**Table of density and lattice parameter a for crystals of the CsCl type**

All values in the table come from PET-OMAD-S calculations in UPET, and they cover the density and lattice parameter a of 18 crystals of the CsCl type.

```
crystal  density (g/cm³)  a (Å)
SrCd                 5.3   3.97
TlBi                11.7   3.89
SnSb                 7.7   3.73
CsH                  4.3   3.73
GeSb                 7.3   3.54
LuZn                 9.9   3.43
InAg                 9.2   3.42
ScAg                 6.6   3.38
CdAu                14.1   3.32
TiTa                11.3   3.23
GaAg                 8.8   3.23
TaAl                10.5   3.20
TaMo                14.1   3.19
AlAg                 7.0   3.18
TiGe                 6.4   3.15
NbCu                 8.8   3.09
PtRu                16.9   3.07
VCr                  7.2   2.88
```

In terms of lattice parameter a, the range runs from 2.88 Å for VCr up to 3.97 Å for SrCd. Between the lattice parameter a and the density there is no clear connection in these results. For NbCu and PtRu, a similar lattice parameter a (3.09 Å, 3.07 Å) goes with a clearly different density (8.8 g/cm³, 16.9 g/cm³). With one element moving down its group, as in AlAg 3.18 Å, GaAg 3.23 Å, InAg 3.42 Å, the lattice parameter a rises throughout.